Computed maximum gap near the Fermi level and change in volume per atom of point defects in crystals that contain oxygen

I computed maximum gap near the Fermi level and change in volume per atom for 11 point defects in crystals that contain oxygen with vdW-DF3-opt1, using Quantum ESPRESSO. The results are in the table.

| crystal | crystal structure | defect | max. gap near the Fermi level (eV) | change in volume (%) |
|---|---|---|---|---|
| CaMoO4 | I4_1/a | Se-doped, cell of 24 atoms | 1.8 | 7.90 |
| GeO2 | rutile | Te-doped, cell of 24 atoms | 0.7 | 7.23 |
| ZnGa2O4 | spinel | Bi-doped, cell of 28 atoms | 1.5 | 6.71 |
| TiO2 | P4_2/mnm | Y-doped, cell of 24 atoms | 2.0 | 5.78 |
| In2O3 | R-3c | Bi-doped, cell of 40 atoms | 1.0 | 1.69 |
| HfO2 | P4_2/nmc | Te-doped, cell of 48 atoms | 3.6 | 0.91 |
| Bi2S2O | P4/nmm | 12.5% P | 0.6 | 0.26 |
| BaMoO4 | I4_1/a | W-doped, cell of 24 atoms | 4.1 | 0.11 |
| InGaZnO4 | R3m | Ir-doped, cell of 49 atoms | 1.2 | -0.77 |
| Bi2SeO2 | I4/mmm | In-doped, cell of 25 atoms | 0.7 | -1.24 |
| PbO | P4/nmm | Ge-doped, cell of 32 atoms | 1.1 | -2.03 |

The maximum gap near the Fermi level ranges from 0.6 eV for Bi2S2O with 12.5% P to 4.1 eV for W-doped BaMoO4. Sorting by change in volume per atom gives no clear order in the maximum gap near the Fermi level.